I calculated the Debye temperature, heat capacity at 300 K, density and linear thermal expansion coefficient at 300 K of 6 crystals of space group Pmma with PBEsol in VASP. The results are in the table.

| crystal | elastic Debye temperature (K) | isobaric heat capacity at 300 K (J/(K·mol of atoms)) | density (g/cm³) | linear thermal expansion at 300 K (×10⁻⁶/K) |
|---|---|---|---|---|
| CdAu | 161.5 | 26.27 | 14.081 | 21.24 |
| MgCd | 243.3 | 25.19 | 5.547 | 24.87 |
| ScTi | 385.2 | 24.54 | 3.900 | 7.85 |
| IrW | 420.1 | 24.50 | 21.172 | 5.48 |
| PtMo | 419.5 | 24.35 | 16.245 | 6.53 |
| SiGe | 450.3 | 21.61 | 3.930 | 4.01 |

IrW has the highest density in the table (21.172 g/cm³). The lowest density belongs to ScTi (3.900 g/cm³). The density does not follow the linear thermal expansion coefficient at 300 K in any clear way in this set.